Crystals of space group P-6m2, elastic constant C33, formation energy and lattice parameter a

This page lists the elastic constant C33, formation energy and lattice parameter a of 6 crystals of space group P-6m2. I calculated all values with r2SCAN+D4 in the unnamed code.

```
crystal    C33 (GPa)  formation energy (eV/atom)   a (Å)
Al2TeSe        27.72                     -0.5987  3.9194
Ga2TeSe        29.15                     -0.5189  3.9236
In2SeS         30.48                     -0.7079  3.9524
Al2SeS         30.60                     -0.9322  3.6547
Ga2SeS         33.36                     -0.7458  3.6690
GaInCu2O4     438.27                     -1.3904  3.1197
```

Sorting by elastic constant C33 puts the crystals roughly, but not exactly, in order of falling formation energy. One case against the trend: for Ga2TeSe the elastic constant C33 is 29.15 GPa and the formation energy is -0.5189 eV/atom, for Al2TeSe the elastic constant C33 is 27.72 GPa and the formation energy is -0.5987 eV/atom. The higher elastic constant C33 here comes with the higher formation energy. The elastic constant C33 along Al2SeS 30.60 GPa, Ga2SeS 33.36 GPa, In2SeS 30.48 GPa, where one element moves down its group, goes up at some steps and down at others.